Using GPAW 26.7.0 with PBEsol, I obtained net spin moment per atom and surface energy for 6 films with (11-20) faces. These are listed in the table.

| crystal | crystal structure | film | net moment per atom (μB) | surface energy (J/m²) |
|---|---|---|---|---|
| NiPd(11-20) | R-3m | 6.6 Å | 0.55 | 2.07 |
| LiCrPBr(11-20) | P3m1 | 3.5 Å | 0.75 | 0.56 |
| CoAg(11-20) | WC type | 4.0 Å | 0.91 | 1.50 |
| FeNi(11-20) | WC type | 4.9 Å | 1.78 | 2.64 |
| FeCo3(11-20) | P-6m2 | 7.4 Å | 1.90 | 2.74 |
| FeCo2(11-20) | P-3m1 | 6.2 Å | 2.02 | 2.83 |

As a rule, the surface energy is higher where the net spin moment per atom is larger, though not in every case. LiCrPBr(11-20) and NiPd(11-20) are an exception. LiCrPBr(11-20) has the larger net spin moment per atom (0.75 μB against 0.55 μB). Yet its surface energy is lower, at 0.56 J/m² against 2.07 J/m².